## Results for crystals of space group C2/m: density, mean nearest-neighbour distance and formation energy

For 14 crystals of space group C2/m, the density, mean nearest-neighbour distance and formation energy were computed at the PBEsol level in Quantum ESPRESSO 7.5 and are listed here.

| crystal | density (g/cm³) | mean nearest-neighbour distance (Å) | formation energy (eV/atom) |
|---|---|---|---|
| Li2HF | 1.75 | 1.9896 | −1.69 |
| Ba2Ca5 | 2.50 | 3.8632 | 0.03 |
| ZrW2O8 | 5.35 | 1.8245 | −2.50 |
| Ti3CN2 | 5.36 | 2.1047 | −1.64 |
| Ti6CN5 | 5.44 | 2.0934 | −1.81 |
| In2Ge2O7 | 5.67 | 1.8220 | −1.71 |
| ZrTi7N8 | 5.80 | 2.0905 | −1.94 |
| Cr5Te8 | 6.86 | 2.6761 | −0.14 |
| WMoSi4 | 8.16 | 2.5903 | −0.53 |
| WMo2Si2Ge4 | 9.29 | 2.6211 | −0.28 |
| Hf4Al6CuAu | 9.47 | 2.6998 | −0.51 |
| Hf2TiMoC4 | 10.32 | 2.2019 | −0.75 |
| TaAs2 | 10.35 | 2.5957 | −0.52 |
| W6C5 | 16.28 | 2.1400 | 0.05 |

In most cases, the crystals with the larger mean nearest-neighbour distance also showed the higher formation energy. An exception to this was found in Hf4Al6CuAu compared with W6C5: 2.6998 Å against 2.1400 Å for the mean nearest-neighbour distance, which is larger for Hf4Al6CuAu, but −0.51 eV/atom against 0.05 eV/atom for the formation energy, which is lower for Hf4Al6CuAu. Likewise, Ti6CN5 had a larger mean nearest-neighbour distance than Li2HF, 2.0934 Å as opposed to 1.9896 Å, while the formation energy of Ti6CN5 was lower than that of Li2HF, −1.81 eV/atom as opposed to −1.69 eV/atom.